Here we look at 13 crystals of space group Pm. Their volume per atom and density of states near the Fermi level were calculated with PBEsol in VASP and are given in the table.

| crystal | volume per atom (Å³) | DOS within 0.2 eV of the Fermi level (states/eV per atom) |
|---|---|---|
| GaAgSeO | 18.3 | 0.186 |
| VCrB7C | 7.3 | 0.116 |
| Hf2TiIrSi4 | 15.4 | 0.455 |
| NiPt3Si2Ge2 | 14.8 | 0.281 |
| NiPd3Ge4 | 15.2 | 0.284 |
| AlW2Mo3 | 15.3 | 0.548 |
| CrMo3CN3 | 9.5 | 0.526 |
| Ti4AlSi3 | 15.0 | 0.517 |
| Zn3Pt3Sn2 | 16.9 | 0.323 |
| Ti2W2Si3Ge | 14.8 | 0.447 |
| Hf3IrSi4 | 15.9 | 0.381 |
| Ag2PdSn | 17.2 | 0.358 |
| Ni2Ru2SiGe3 | 13.5 | 0.424 |

Knowing the volume per atom of a crystal here tells us little about its density of states near the Fermi level. The mean density of states near the Fermi level is 0.473 states/eV per atom for the 3 crystals that contain titanium and 0.343 states/eV per atom for those that do not.